For 11 point defects in crystals that contain selenium, the table reports the change in volume per atom and distance to the site's neighbours. These are calculated values: VASP was used with r2SCAN+D3(BJ) throughout.

```json
[
  {"crystal": "Mo4TeSe5S2", "crystal structure": "P3m1", "defect": "N-doped, cell of 36 atoms", "change in volume (%)": -0.942, "mean distance to neighbours (Å)": 2.0098},
  {"crystal": "WSeS", "crystal structure": "P3m1", "defect": "P-doped, cell of 36 atoms", "change in volume (%)": -0.668, "mean distance to neighbours (Å)": 2.4269},
  {"crystal": "ZrSn2SeS5", "crystal structure": "P3m1", "defect": "P-doped, cell of 36 atoms", "change in volume (%)": -0.454, "mean distance to neighbours (Å)": 2.6183},
  {"crystal": "NbWMo2Se8", "crystal structure": "P-6m2", "defect": "As-doped, cell of 36 atoms", "change in volume (%)": -0.413, "mean distance to neighbours (Å)": 2.5299},
  {"crystal": "WMoSeS3", "crystal structure": "P3m1", "defect": "Fe-doped, cell of 24 atoms", "change in volume (%)": -0.356, "mean distance to neighbours (Å)": 2.3532},
  {"crystal": "Ga4TeSe2S", "crystal structure": "P3m1", "defect": "Cl-doped, cell of 32 atoms", "change in volume (%)": 1.241, "mean distance to neighbours (Å)": 2.6331},
  {"crystal": "Hf4TeSe7", "crystal structure": "Pm", "defect": "7.14% Bi", "change in volume (%)": 1.344, "mean distance to neighbours (Å)": 3.0166},
  {"crystal": "MoSeS", "crystal structure": "P6_3mc", "defect": "Sb-doped, cell of 24 atoms", "change in volume (%)": 1.640, "mean distance to neighbours (Å)": 2.7141},
  {"crystal": "WMoSe2S2", "crystal structure": "P3m1", "defect": "25% Sb", "change in volume (%)": 1.700, "mean distance to neighbours (Å)": 2.8724},
  {"crystal": "PtTeSe", "crystal structure": "C2/m", "defect": "25% In", "change in volume (%)": 3.360, "mean distance to neighbours (Å)": 2.7282},
  {"crystal": "NbMoSe2S2", "crystal structure": "P-6m2", "defect": "In-doped, cell of 24 atoms", "change in volume (%)": 3.447, "mean distance to neighbours (Å)": 2.6782}
]
```

- The change in volume per atom and the distance to the site's neighbours tend to go together in this table: a larger change in volume per atom usually comes with a larger distance to the site's neighbours.
- In-doped NbMoSe2S2 and Hf4TeSe7 with 7.14% Bi go against this tendency. The change in volume per atom of In-doped NbMoSe2S2 (3.447 %) is larger than that of Hf4TeSe7 with 7.14% Bi (1.344 %), yet its distance to the site's neighbours (2.6782 Å) is smaller than the distance to the site's neighbours of Hf4TeSe7 with 7.14% Bi (3.0166 Å).
- Another case is Fe-doped WMoSeS3, whose change in volume per atom of -0.356 % is larger than the -0.454 % of P-doped ZrSn2SeS5, while its distance to the site's neighbours, 2.3532 Å, is smaller than the 2.6183 Å of P-doped ZrSn2SeS5.
- Of all crystals in the table, In-doped NbMoSe2S2 has the largest change in volume per atom (3.447 %) and N-doped Mo4TeSe5S2 the smallest (-0.942 %).